The following table holds calculated lattice parameter b and Young's modulus for 10 crystals of space group P1 that contain nitrogen. The unnamed code was used with PBE for all of them.

```
crystal       b (Å)  Young's modulus (GPa)
Zn4SiGe3N8   5.5039                    199
HfSi4PbN8    5.8568                    221
Si3GeN4O2    5.3172                    203
Al3GaIn2N6   5.6860                    232
Si9Ge3N16    7.9236                    299
YSc2Al2InN6  6.0281                    146
Zn4Si3GeN8   5.4126                    215
SiGe4SnN8    6.0003                    230
TiSi2GeN4O2  5.5132                    147
Y2Al2GaInN6  5.9662                    155
```

No crystal in the table has a lattice parameter b above that of Si9Ge3N16, which is 7.9236 Å. No crystal has one below that of Si3GeN4O2, which is 5.3172 Å. In this table the lattice parameter b and the Young's modulus show no clear relation. A similar lattice parameter b does not mean a similar Young's modulus. Zn4Si3GeN8 and TiSi2GeN4O2 show this. Their lattice parameters b are 5.4126 Å and 5.5132 Å, their Young's moduli 215 GPa and 147 GPa.